## Computed volume per atom and density for crystals that contain tin

The following table contains calculated volume per atom and density for 12 crystals that contain tin. The calculations were done with PET-OMAD-S in UPET. The mean atomic mass in the table is not a result of the calculations but follows directly from the chemical formula.

\begin{tabular}{lrrr}
\hline
crystal & mean atomic mass (u) & volume per atom (Å³) & density (g/cm³) \\
\hline
ZnSnPbSe4 (I-4) & 101.02 & 30.101 & 5.57 \\
SnSb (NiAs type) & 120.23 & 28.474 & 7.01 \\
SnPb2Se3 (I4/mmm) & 128.34 & 27.764 & 7.68 \\
La4AlAgSn2 (C2/m) & 115.99 & 27.110 & 7.10 \\
TiWSn4 (Fdd2) & 117.76 & 20.796 & 9.40 \\
LiAuSn (P6\_3/mmc) & 107.54 & 18.825 & 9.49 \\
Pd4Ge2SnPb (Cc) & 112.11 & 17.773 & 10.47 \\
Li13Sn5 (P-3m1) & 37.99 & 17.459 & 3.61 \\
Si5Ge3SnC3 (P3m1) & 42.75 & 16.189 & 4.39 \\
ZrSnC2 (P-4m2) & 58.49 & 16.166 & 6.01 \\
TiSnPb2O6 (R3m) & 67.70 & 12.954 & 8.68 \\
Zn2SnO4 (Imma) & 44.78 & 11.607 & 6.41 \\
\hline
\end{tabular}

There is a general tendency for the mean atomic mass to be higher when the volume per atom is larger. This does not hold for ZnSnPbSe4 and TiWSn4. Although the volume per atom of ZnSnPbSe4 is larger (30.101 Å³ compared with 20.796 Å³), its mean atomic mass of 101.02 u is lower than the 117.76 u of TiWSn4.

A similar departure occurs for Li13Sn5 relative to TiSnPb2O6: the volume per atom is larger for Li13Sn5 (17.459 Å³ versus 12.954 Å³), but the mean atomic mass is lower for Li13Sn5 (37.99 u versus 67.70 u). The volume per atom ranges from 11.607 Å³ for Zn2SnO4 to 30.101 Å³ for ZnSnPbSe4.